### Crystals of three elements and their longitudinal speed of sound, transverse speed of sound and elastic constant C12

The following table holds calculated longitudinal speed of sound, transverse speed of sound and elastic constant C12 for 12 crystals of three elements. The unnamed code was used with PBEsol for all of them.

| crystal | structure | longitudinal speed of sound (km/s) | transverse speed of sound (km/s) | C12 (GPa) |
|---|---|---|---|---|
| Al5GaN6 | P3m1 | 9.7 | 5.567 | 135 |
| Ti3SiC2 | P6_3/mmc | 9.3 | 5.715 | 95 |
| ZrVN2 | P4/mmm | 8.2 | 4.788 | 224 |
| Sc2ZnGa | P4/mmm | 5.4 | 3.045 | 11 |
| Zr2HfC | P6_3/mmc | 5.2 | 2.987 | 79 |
| ZrTaGe2 | R-3m | 4.9 | 2.545 | 79 |
| Al5Sb4As | R3m | 4.8 | 2.699 | 36 |
| SrRhGe3 | I4mm | 4.6 | 2.439 | 55 |
| ThV2H2 | P6/mmm | 4.3 | 1.932 | 109 |
| YAgSn | P-62m | 4.3 | 2.431 | 49 |
| BaAgAs | P6_3/mmc | 3.8 | 2.220 | 38 |
| Sn5Te4Se | I4/mmm | 3.6 | 2.096 | 56 |

As a rule, a higher longitudinal speed of sound goes with a higher transverse speed of sound in this table. Compare ThV2H2 with BaAgAs. ThV2H2 has a longitudinal speed of sound of 4.3 km/s, BaAgAs one of 3.8 km/s. Still, ThV2H2 has a lower transverse speed of sound, with 1.932 km/s against 2.220 km/s. Ti3SiC2 has the highest transverse speed of sound, with 5.715 km/s. ThV2H2 has the lowest, with 1.932 km/s.